Below are effective hole mass, volume per atom and effective electron mass of 8 crystals that contain zinc. The values come from LDA calculations run in GPAW. Volumes from LDA tend to be a little too small, which makes densities a little too high.

```
crystal	structure	hole mass (mₑ)	volume per atom (Å³)	electron mass (mₑ)
Zn2GeSnO6	R3	2.23	10.24	0.2
ZnO	wurtzite	0.45	11.22	0.2
MgSc4ZnO8	F-43m	1.07	11.38	0.6
ZnBeS2	P3m1	0.54	16.17	0.4
ZnS	P6_3mc	0.39	18.45	0.2
ZnGa2S4	I-4	0.42	19.82	0.2
Zn2TeSe	P-4m2	0.19	24.04	0.1
ZnCdTe2	P3m1	0.18	29.55	0.1
```

Crystals with a larger effective hole mass mostly have a smaller volume per atom. MgSc4ZnO8 and ZnO break the pattern. Effective hole mass: 1.07 mₑ for MgSc4ZnO8, 0.45 mₑ for ZnO. Volume per atom: 11.38 Å³ for MgSc4ZnO8, 11.22 Å³ for ZnO, so the volume per atom of MgSc4ZnO8 is larger. For the 3 crystals that contain oxygen, the mean volume per atom comes to 10.95 Å³. The other crystals give 21.61 Å³. The largest volume per atom in the table belongs to ZnCdTe2 (29.55 Å³), the smallest to Zn2GeSnO6 (10.24 Å³).